Longitudinal speed of sound and band gap for a set of crystals that contain phosphorus

The table below lists the longitudinal speed of sound and band gap of 18 crystals that contain phosphorus. I calculated all values with r2SCAN in VASP.

| crystal | structure | longitudinal speed of sound (km/s) | band gap (eV) |
|---|---|---|---|
| In4Sb3P | Pmm2 | 3.857 | 0.00 |
| Be6BiAsP2 | Fmm2 | 6.080 | 0.00 |
| Mo3P2C | R32 | 7.686 | 0.00 |
| CuGePF | P4/mmm | 5.491 | 0.00 |
| CuSnPF | P4/mmm | 4.907 | 0.00 |
| AlGa2SbP2 | P3m1 | 5.665 | 0.24 |
| In3CuP2Te2 | P-4m2 | 4.180 | 0.28 |
| Ga4Sb3P | Pmm2 | 4.588 | 0.33 |
| In4AsP3 | P-43m | 4.716 | 0.78 |
| Ag3PSe4 | Pmn2_1 | 3.223 | 0.83 |
| Be2SiGeAs3P | P1 | 6.391 | 0.90 |
| OsP2 | Pnnm | 6.945 | 0.91 |
| Al2PN | Pmc2_1 | 9.121 | 1.00 |
| InP | P4_2/mnm | 4.600 | 1.18 |
| Al4Cu2AsPSe4 | C222 | 5.426 | 1.23 |
| AlIn4P5 | I-4m2 | 5.311 | 1.45 |
| AlInAsP | Pmm2 | 5.412 | 1.49 |
| AlPO4 | I-4 | 5.071 | 6.49 |

The band gap and longitudinal speed of sound columns show no clear relation to each other. The longitudinal speed of sound ranges from 3.223 km/s for Ag3PSe4 up to 9.121 km/s for Al2PN.